# Calculated work function, mean nearest-neighbour distance and surface energy for films with (11-20) faces

This memo covers 9 films with (11-20) faces. For each one the table gives work function, mean nearest-neighbour distance and surface energy, as calculated with PBEsol in the unnamed plane-wave code.

| crystal | crystal structure | film | work function (eV) | mean nearest-neighbour distance (Å) | surface energy (J/m²) |
|---|---|---|---|---|---|
| MoSi2(11-20) | P6_222 | 3.8 Å | 4.543 | 2.480 | 2.41 |
| Ce2AsN(11-20) | R-3m | 7.5 Å | 2.786 | 2.448 | 1.28 |
| Cd3SeS2(11-20) | P-3m1 | 5.8 Å | 4.987 | 2.672 | 0.77 |
| Ag(11-20) | P6_3/mmc | 8.6 Å | 4.301 | 2.797 | 1.13 |
| WSi2(11-20) | P6_222 | 9.9 Å | 4.618 | 2.523 | 2.28 |
| SiSn2Pb(11-20) | R3m | 6.7 Å | 4.612 | 2.719 | 0.64 |
| ZrTi2NbN4(11-20) | R3m | 4.6 Å | 3.362 | 2.077 | 2.85 |
| Al3Cu2(11-20) | P-3m1 | 8.2 Å | 4.494 | 2.470 | 1.13 |
| RhTe2(11-20) | CdI2 type | 9.8 Å | 4.866 | 2.561 | 0.94 |

ZrTi2NbN4(11-20) comes out on top for surface energy with 2.85 J/m², while SiSn2Pb(11-20) sits at the bottom with 0.64 J/m². Sorting by mean nearest-neighbour distance mostly sorts by surface energy in reverse: crystals with a larger mean nearest-neighbour distance generally show a lower surface energy. The trend breaks for MoSi2(11-20) and Ce2AsN(11-20). With 2.480 Å against 2.448 Å, the mean nearest-neighbour distance of MoSi2(11-20) is larger, while its surface energy of 2.41 J/m² is higher than the 1.28 J/m² of Ce2AsN(11-20). Likewise, Ag(11-20) has a larger mean nearest-neighbour distance than Cd3SeS2(11-20) (2.797 Å against 2.672 Å), but a surface energy that is higher (1.13 J/m² against 0.77 J/m²). For MoSi2(11-20) and Al3Cu2(11-20) the mean nearest-neighbour distance is almost equal (2.480 Å vs. 2.470 Å), whereas the surface energy is clearly different (2.41 J/m² vs. 1.13 J/m²).